### The density, density of states at the Fermi level, Fermi velocity and volume per atom of crystals that contain titanium

The following table holds the density, density of states at the Fermi level, Fermi velocity and volume per atom of 10 crystals that contain titanium. Each value was obtained from a PBE calculation in CP2K.

| crystal | structure | density (g/cm³) | DOS at the Fermi level (states/eV per atom) | mean Fermi velocity (×10⁵ m/s) | volume per atom (Å³) |
|---|---|---|---|---|---|
| TiTa | Cmmm | 10.745 | 1.837 | 3.461 | 17.68 |
| TiNb | CsCl type | 6.677 | 2.058 | 3.784 | 17.50 |
| Ti3Ag | Cu3Au type | 6.060 | 2.280 | 1.484 | 17.23 |
| Ti3Zn | Cu3Au type | 5.326 | 1.036 | 1.861 | 16.29 |
| TiMo | Cmmm | 7.450 | 1.188 | 4.462 | 16.03 |
| TiAlW | P-6m2 | 8.954 | 0.453 | 4.952 | 15.99 |
| HfTiN2 | P-6m2 | 9.947 | 0.291 | 4.010 | 10.62 |
| TiC | rock salt | 4.878 | 0.153 | 5.667 | 10.19 |
| Ti2CN | P4/mmm | 5.116 | 0.326 | 5.910 | 9.88 |
| TiN | rock salt | 5.345 | 0.428 | 6.991 | 9.61 |

The volume per atom broadly follows the density of states at the Fermi level. Compare Ti3Ag with TiTa. The density of states at the Fermi level is 2.280 states/eV per atom for Ti3Ag and 1.837 states/eV per atom for TiTa. The volume per atom, however, is 17.23 Å³ for Ti3Ag and 17.68 Å³ for TiTa, so it is smaller for Ti3Ag.

Of all crystals in the table, Ti3Ag has the highest density of states at the Fermi level, at 2.280 states/eV per atom. The lowest density of states at the Fermi level belongs to TiC, at 0.153 states/eV per atom. Of the crystals in the table, 3 contain nitrogen. Their density of states at the Fermi level averages 0.348 states/eV per atom, against 1.286 states/eV per atom for the others.